## Table of outward shift of the neighbours and maximum gap near the Fermi level for sulfur vacancies

For 15 sulfur vacancies, I calculated the outward shift of the neighbours and maximum gap near the Fermi level with PBE+D3(BJ) in VASP. The results are in the table below.

```
crystal    crystal structure                                                                 defect  mean outward shift of neighbours (Å)  max. gap near the Fermi level (eV)
Hf2TiS6                 C2/m                    S vacancy (next to 2 Hf and 1 Ti), cell of 26 atoms                                  0.29                               0.886
Sn2SeS3                 P3m1                              S vacancy (site 2 of 6), cell of 35 atoms                                  0.05                               0.468
HfSn3SeS7               P3m1                              S vacancy (site 3 of 7), cell of 35 atoms                                  0.05                               0.663
Sn3Se4S2                P3m1                              S vacancy (site 1 of 2), cell of 35 atoms                                  0.04                               0.398
Sn4SeS7                   Pm                              S vacancy (site 7 of 7), cell of 23 atoms                                  0.02                               0.428
WMoSeS3                 P3m1                              S vacancy (site 3 of 6), cell of 35 atoms                                 -0.03                               0.268
WS2                 P6_3/mmc    S vacancy, +2% biaxial strain in the (0001) plane, cell of 23 atoms                                 -0.04                               0.234
W4SeS7                    Pm                              S vacancy (site 1 of 7), cell of 23 atoms                                 -0.04                               0.359
WMoSe2S2               P-6m2  S vacancy, −1.5% biaxial strain in the (0001) plane, cell of 23 atoms                                 -0.04                               0.435
W3MoS8                  Pmm2                              S vacancy (site 1 of 4), cell of 23 atoms                                 -0.04                               0.432
Sb2S3                   R-3m                              S vacancy (3-fold site), cell of 34 atoms                                 -0.13                               0.383
Sb4S4I3Br                 Pm                              S vacancy (site 1 of 4), cell of 23 atoms                                 -0.16                               1.478
Sb2SeSI2              Pmn2_1                                            S vacancy, cell of 23 atoms                                 -0.17                               1.323
Al2SeS                 P-6m2                                            S vacancy, cell of 31 atoms                                 -0.17                               0.735
Al4SeS3                 P3m1                              S vacancy (site 2 of 3), cell of 31 atoms                                 -0.21                               0.872
```

The maximum gap near the Fermi level does not follow the outward shift of the neighbours in any clear way here. Of the crystals in the table, 3 contain antimony. Their mean maximum gap near the Fermi level is 1.061 eV, while that of the others is 0.515 eV. The maximum gap near the Fermi level is largest for the S vacancy in Sb4S4I3Br and smallest for the S vacancy in WS2, at 1.478 eV and 0.234 eV.